Table of outward shift of the neighbours and maximum shift of a host atom for point defects in crystals that contain aluminium

For 19 point defects in crystals that contain aluminium, the outward shift of the neighbours and maximum shift of a host atom were calculated with r2SCAN using VASP, and the results are given below.

| crystal | crystal structure | defect | mean outward shift of neighbours (Å) | max. shift of a host atom (Å) |
|---|---|---|---|---|
| GaAlSb2 | Pm | Sb-on-Ga antisite (site 2 of 3), cell of 24 atoms | 0.2 | 0.281 |
| Al2SnPbO6 | R3 | Al vacancy (site 2 of 2), cell of 39 atoms | 0.2 | 0.547 |
| Sc3Al2N5 | C2/m | Al vacancy, cell of 29 atoms | 0.2 | 0.237 |
| Al2SiO5 | P-1 | Al vacancy (site 3 of 4), cell of 31 atoms | 0.2 | 0.223 |
| Y6AlGaC2 | Fm-3m | Y vacancy, cell of 29 atoms | 0.1 | 0.144 |
| Al2GaIn3N6 | Cm | In vacancy (site 3 of 3), cell of 23 atoms | 0.1 | 0.189 |
| Sc3AlN4 | P2/m | N vacancy (site 6 of 6), cell of 31 atoms | 0.1 | 0.071 |
| Al5GaAs6 | Pmm2 | Ga-on-As antisite (site 4 of 4), cell of 24 atoms | 0.0 | 0.064 |
| Al3B5N8 | Cm | Al vacancy (site 1 of 3), cell of 31 atoms | 0.0 | 0.167 |
| YScAl2N4 | P2/m | Y vacancy, cell of 31 atoms | 0.0 | 0.146 |
| TiAl3 | C2/m | Ti vacancy, cell of 23 atoms | 0.0 | 0.063 |
| Zr6AlSn | Pm-3 | Zr-on-Sn antisite, cell of 32 atoms | 0.0 | 0.062 |
| Al2GaSbAs2 | P3m1 | Al-on-Sb antisite, cell of 24 atoms | 0.0 | 0.103 |
| NbAl6W | Cmmm | Al vacancy (site 2 of 3), cell of 31 atoms | -0.1 | 0.183 |
| AlAgO2 | R-3m | O vacancy, cell of 27 atoms | -0.1 | 0.516 |
| AlInSbP | Pmm2 | Al-on-In antisite, cell of 32 atoms | -0.1 | 0.143 |
| YAl3 | P6_3/mmc | Y vacancy, cell of 23 atoms | -0.2 | 0.258 |
| Al2Se3 | Cc | Al vacancy (site 2 of 2), cell of 29 atoms | -0.2 | 1.270 |
| AlGaAsP | R3m | As vacancy, cell of 27 atoms | -0.2 | 0.314 |

At the upper end of the range of maximum shift of a host atom lies the Al vacancy in Al2Se3 with 1.270 Å. At the lower end lies the Zr-on-Sn antisite in Zr6AlSn with 0.062 Å. From these values, no systematic dependence of the maximum shift of a host atom on the outward shift of the neighbours can be identified.